Values of band gaps for 8 crystals that contain phosphorus follow. They were calculated with PBEsol+D3(BJ) in GPAW 26.7.0. Before these calculations, each structure was relaxed with r2SCAN. Unlike the other columns, the mean atomic mass is taken from the formula.

| crystal | structure | mean atomic mass (u) | band gap (eV) |
|---|---|---|---|
| Al4Tl4SbAs3P4 | P3m1 | 87 | 0.00 |
| In2SbP | P3m1 | 96 | 0.00 |
| In6SbAs4P | P3m1 | 95 | 0.00 |
| In6As5P | P3m1 | 91 | 0.00 |
| Ga6As5P | P3m1 | 69 | 0.61 |
| B6AsP5 | Cm | 25 | 1.17 |
| Al2Ga4As3P3 | P1 | 54 | 1.31 |
| Al6As5P | P3m1 | 47 | 1.55 |

In most cases a crystal with a higher mean atomic mass has a smaller band gap. Compared with B6AsP5, Al2Ga4As3P3 has the higher mean atomic mass (54 u against 25 u), yet its band gap of 1.31 eV is larger than the 1.17 eV of B6AsP5. Averaged over the 3 crystals that contain indium, the band gap is 0.00 eV. Over the others it is 0.93 eV. With PBEsol+D3(BJ), calculated band gaps tend to be smaller than measured values.